### Change in volume per atom, density of states near the Fermi level and distance to the site's neighbours in point defects in crystals that contain hafnium

I calculated the change in volume per atom, density of states near the Fermi level and distance to the site's neighbours of 16 point defects in crystals that contain hafnium with PBEsol in CP2K, and the table below lists the results.

| crystal | crystal structure | defect | change in volume (%) | DOS within 0.4 eV of the Fermi level (states/eV per atom) | mean distance to neighbours (Å) |
|---|---|---|---|---|---|
| ZrHfN2 | P3m1 | 25% Ta | -1.92 | 0.25 | 2.215 |
| YZrHf2 | Pmm2 | 25% W | -4.16 | 1.14 | 3.151 |
| Hf2Al3Cu | R-3m | In-doped, cell of 24 atoms | 1.52 | 0.66 | 2.672 |
| Hf2Pd | I4/mmm | 25% Zr | 0.41 | 0.65 | 3.122 |
| HfMo2 | cubic Laves | 25% Sc | 0.00 | 0.66 | 3.154 |
| Hf2Ge | I4/mcm | In-doped, cell of 24 atoms | 1.77 | 0.47 | 2.852 |
| SrHfNi2Bi2 | R3m | 25% Al | 7.97 | 0.38 | 2.928 |
| Zr3HfN4 | Cmmm | 25% P | 13.15 | 0.31 | 2.510 |
| HfFe2 | cubic Laves | 25% Ta | -1.65 | 0.84 | 2.864 |
| HfNi2Si2 | I4/mmm | 25% Cu | 1.18 | 0.44 | 2.294 |
| Hf2SiAs3 | P-4m2 | 12.5% Zr | 0.35 | 0.30 | 2.806 |
| ZrHfSbAs | P6_3mc | Ta-doped, cell of 32 atoms | -0.81 | 0.29 | 2.766 |
| HfTi3N2 | Pmn2_1 | 25% C | 1.49 | 0.53 | 2.137 |
| HfTa2C3 | P2/m | 25% Nb | 0.44 | 0.28 | 2.264 |
| ZrHf2C2N | P3m1 | 25% Sn, +2.4% biaxial strain in the (0001) plane | 1.14 | 0.22 | 2.428 |
| HfB2 | P6/mmm | Ga-doped, cell of 24 atoms | 4.52 | 0.10 | 1.987 |

The largest distance to the site's neighbours here belongs to HfMo2 with 25% Sc, at 3.154 Å. At the other end is Ga-doped HfB2, with 1.987 Å. Where the distance to the site's neighbours is larger, the density of states near the Fermi level tends to be higher too, with some exceptions. Compare Ta-doped ZrHfSbAs with HfTi3N2 with 25% C: the first has the larger distance to the site's neighbours (2.766 Å against 2.137 Å) and still the lower density of states near the Fermi level (0.29 states/eV per atom against 0.53 states/eV per atom). Averaged over the 4 crystals that contain nitrogen, the distance to the site's neighbours is 2.322 Å. For the rest it is 2.738 Å. YZrHf2 with 25% W and Hf2Pd with 25% Zr are almost equal in distance to the site's neighbours, at 3.151 Å and 3.122 Å. Their densities of states near the Fermi level, 1.14 states/eV per atom and 0.65 states/eV per atom, are not.